Using VASP, PBE0 calculations were carried out for 9 crystals of space group P2 that contain oxygen. The table holds their calculated band gaps. All structures were taken from prior relaxations with PBE. Unlike the other columns, the mean atomic mass came from the formula rather than from the calculations.

| crystal | mean atomic mass (u) | band gap (eV) |
|---|---|---|
| LuScTa2O8 | 59.2 | 6.5 |
| SnSiO4 | 35.1 | 5.3 |
| LaYTa2O8 | 59.8 | 6.3 |
| MgCdW2O8 | 52.7 | 5.3 |
| LaScTa2O8 | 56.1 | 6.3 |
| LaTa2AlO8 | 54.6 | 5.8 |
| ZrHfTi2O8 | 41.1 | 5.0 |
| Hf2TiGeO8 | 50.5 | 5.4 |
| MgZnW2O8 | 48.8 | 5.3 |

Crystals with a higher mean atomic mass mostly had a larger band gap as well. Against this, LaYTa2O8 had a higher mean atomic mass than LuScTa2O8 (59.8 u and 59.2 u), while its band gap was smaller (6.3 eV and 6.5 eV).